The table below lists the mean nearest-neighbour distance and transverse speed of sound of 16 crystals that contain indium, calculated with MACE-MPA-0 in MACE 0.3.16.

```
crystal              mean nearest-neighbour distance (Å)  transverse speed of sound (km/s)
In2Ni3Au (I4mm)                                   2.5591                             1.361
Al3In3Bi2SbAs3 (Cm)                               2.6559                             1.562
LuInO3 (P3m1)                                     2.2001                             1.825
GaInSb2 (Pmn2_1)                                  2.7253                             1.984
InAuO2 (R-3m)                                     2.1121                             2.016
In2NiCu (P2/m)                                    2.6420                             2.211
GaIn2AsP2 (I-4m2)                                 2.5216                             2.446
Nb6InCd (Pm-3)                                    2.7221                             2.500
Al3In2As3P2 (R3m)                                 2.4541                             2.728
ScInO3 (Cm)                                       2.0758                             2.750
GaInCu2O4 (P2/m)                                  1.9193                             2.761
Ga3In2P5 (R3m)                                    2.4369                             2.882
ScIn3O6 (P-3m1)                                   2.1453                             2.911
AlGa4In3O12 (P-3m1)                               1.9984                             3.339
CrInH2O4 (Pm)                                     1.4158                             3.863
Sc2AlInN4 (P2/m)                                  2.1909                             4.794
```

Of the crystals in the table, GaInSb2 has the largest mean nearest-neighbour distance (2.7253 Å) and CrInH2O4 the smallest (1.4158 Å). In most cases, a larger mean nearest-neighbour distance is accompanied by a lower transverse speed of sound. The tendency does not hold for Nb6InCd and LuInO3. The mean nearest-neighbour distance is 2.7221 Å for Nb6InCd and 2.2001 Å for LuInO3, but the transverse speed of sound of Nb6InCd, 2.500 km/s, is higher than the 1.825 km/s of LuInO3. A similar mean nearest-neighbour distance, 2.2001 Å for LuInO3 and 2.1909 Å for Sc2AlInN4, does not imply a similar transverse speed of sound: the values are 1.825 km/s and 4.794 km/s.